Listed here are the density of states near the Fermi level, distance to the site's neighbours and change in volume per atom of 7 point defects in crystals that contain carbon. All values were obtained from r2SCAN calculations run in the unnamed plane-wave code.

| crystal | crystal structure | defect | DOS within 0.4 eV of the Fermi level (states/eV per atom) | mean distance to neighbours (Å) | change in volume (%) |
|---|---|---|---|---|---|
| Ti10Ga6C | P-31m | 10% Ta | 0.777 | 2.697 | 0.5 |
| Hf6C5 | C2/m | 20% Cl | 0.297 | 2.543 | 6.0 |
| HfTi2CN2 | I4/mmm | Se-doped, cell of 30 atoms | 0.296 | 2.487 | 5.2 |
| HfNbCN | R3m | O-doped, cell of 28 atoms | 0.333 | 2.364 | 0.1 |
| Hf2Ti3CN4 | R-3m | 25% B | 0.344 | 2.290 | 3.8 |
| TaNbC2 | C2/m | 25% Mo | 0.287 | 2.247 | -0.8 |
| Si2GeC | P6_3mc | B-doped, cell of 32 atoms | 0.108 | 2.056 | 0.7 |

Where a crystal has a higher density of states near the Fermi level than another, its distance to the site's neighbours is in most cases larger as well. A counterexample is given by Hf2Ti3CN4 with 25% B and Hf6C5 with 20% Cl. Although Hf2Ti3CN4 with 25% B has the higher density of states near the Fermi level (0.344 states/eV per atom against 0.297 states/eV per atom), a smaller distance to the site's neighbours is obtained for it (2.290 Å against 2.543 Å). The 3 crystals that contain titanium have a mean density of states near the Fermi level of 0.472 states/eV per atom. For the remaining crystals it is 0.256 states/eV per atom.